Here we compare maximum zone-centre phonon frequency without LO shift, volume per atom and formation energy for 9 crystals of space group P3m1. The values come from calculations with PET-OMAD-S, run in UPET.

```
crystal      max. phonon at Γ, no LO shift (cm⁻¹)  volume per atom (Å³)  formation energy (eV/atom)
AlGa2BN4                                   1096.7                 9.810                      −0.759
ZrTa4WC6                                    707.1                11.067                      −0.609
Zn3Be2Hg3S8                                 612.9                19.979                      −0.570
Al6Sb2AsP3                                  432.6                23.482                      −0.339
BeCdNCl                                    1106.4                17.198                      −0.337
NbSi4C5                                     853.9                11.081                      −0.094
In5Ag9                                      173.7                19.447                       0.067
GeSn2Pb                                     198.0                33.092                       0.138
SiSnC                                       822.7                17.894                       0.956
```

In most cases, the maximum zone-centre phonon frequency without LO shift is lower when the volume per atom is larger. This is a tendency, not a law. Al6Sb2AsP3 goes against this. Its volume per atom is larger than that of In5Ag9, 23.482 Å³ against 19.447 Å³. Yet its maximum zone-centre phonon frequency without LO shift is higher: 432.6 cm⁻¹ against 173.7 cm⁻¹.